**Crystals that contain sodium: band gap and effective hole mass**

We look at 17 crystals that contain sodium. The table gives their band gap and effective hole mass. The values were calculated in GPAW with PBE. The structures used here come from an earlier relaxation with PBEsol. Note the mean atomic mass column. It is taken from the formula, not from the calculations.

| crystal | structure | band gap (eV) | mean atomic mass (u) | hole mass (mₑ) |
|---|---|---|---|---|
| NaNbSe2 | P6_3/mmc | 0.523 | 68.46 | 0.77 |
| NaBiTe2 | R3m | 0.894 | 121.79 | 0.29 |
| NaSi | C2/c | 1.149 | 25.54 | 0.63 |
| NaS | P6_3/mmc | 1.299 | 27.52 | 0.94 |
| NaScTi2O6 | P4/mmm | 1.485 | 25.97 | 1.17 |
| Na5InSe4 | P2_1/m | 1.515 | 54.57 | 0.49 |
| CsNaPb2Br6 | P4/mmm | 1.517 | 104.97 | 0.15 |
| NaAgCl2 | P-3m1 | 1.622 | 50.44 | 1.36 |
| Na2TaNbO6 | P4/m | 1.993 | 41.58 | 1.67 |
| NaH2N | Fddd | 1.997 | 9.75 | 2.25 |
| Na3AgS2 | Ibam | 2.316 | 40.16 | 1.26 |
| NaLi2AgH8N4 | C2 | 2.327 | 13.05 | 1.87 |
| Na2MoSnO6 | R-3 | 2.336 | 35.66 | 3.13 |
| Na4CrSO8 | Amm2 | 2.762 | 21.71 | 4.00 |
| Na2CrO4 | Cmcm | 2.771 | 23.14 | 3.42 |
| NaLiNb2O6 | R3 | 3.160 | 31.17 | 2.68 |
| NaLiTaNbO6 | R3 | 3.162 | 39.98 | 2.31 |

Of all the crystals, Na4CrSO8 has the largest effective hole mass. It is 4.00 mₑ. At the other end stands CsNaPb2Br6, with 0.15 mₑ. There is a trend. A larger band gap tends to go with a larger effective hole mass. The trend fails for CsNaPb2Br6 and NaNbSe2. Their band gap values are 1.517 eV and 0.523 eV. Their effective hole mass values are 0.15 mₑ and 0.77 mₑ. The effective hole mass of CsNaPb2Br6 is smaller, although its band gap is larger. Compare Na3AgS2 with Na2MoSnO6. The band gap is almost equal, 2.316 eV and 2.336 eV. But the effective hole mass is 1.26 mₑ for Na3AgS2 and 3.13 mₑ for Na2MoSnO6. The mean effective hole mass is 2.63 mₑ for the 7 crystals that contain oxygen. For the others it is 1.00 mₑ.